Results for films that contain aluminium: band gap and surface energy

This table collects the band gap and surface energy of 9 films that contain aluminium. The values come from r2SCAN calculations carried out in GPAW 26.7.0.

| crystal | crystal structure | film | band gap (eV) | surface energy (J/m²) |
|---|---|---|---|---|
| Al3SbPN(010) | Cm | 7.3 Å | 1.4 | 0.6 |
| AlSb(110) | zinc blende | 13.1 Å | 1.0 | 0.7 |
| AlGa2Sb3(100) | Imm2 | 8.7 Å | 0.9 | 0.6 |
| AlGeP(11-20) | P3m1 | 7.8 Å | 0.7 | 1.1 |
| Al2GaSbAs2(100) | I-4m2 | 6.3 Å | 0.3 | 0.8 |
| AlP(10-10) | NiAs type | 18.6 Å | 0.0 | 1.2 |
| Al3CuPt(11-20) | P3m1 | 8.4 Å | 0.0 | 1.3 |
| Al3CoNiCu(010) | Amm2 | 6.1 Å | 0.0 | 1.6 |
| HfAlNi(10-10) | P-62m | 5.9 Å | 0.0 | 2.4 |

The 4 crystals that contain antimony have a mean surface energy of 0.7 J/m², against 1.5 J/m² for the others. Crystals with a higher surface energy tend to have a smaller band gap. Compare AlSb(110) and AlGa2Sb3(100). The surface energy is higher for AlSb(110) (0.7 J/m²) than for AlGa2Sb3(100) (0.6 J/m²), while the band gap is larger for AlSb(110) (1.0 eV) than for AlGa2Sb3(100) (0.9 eV).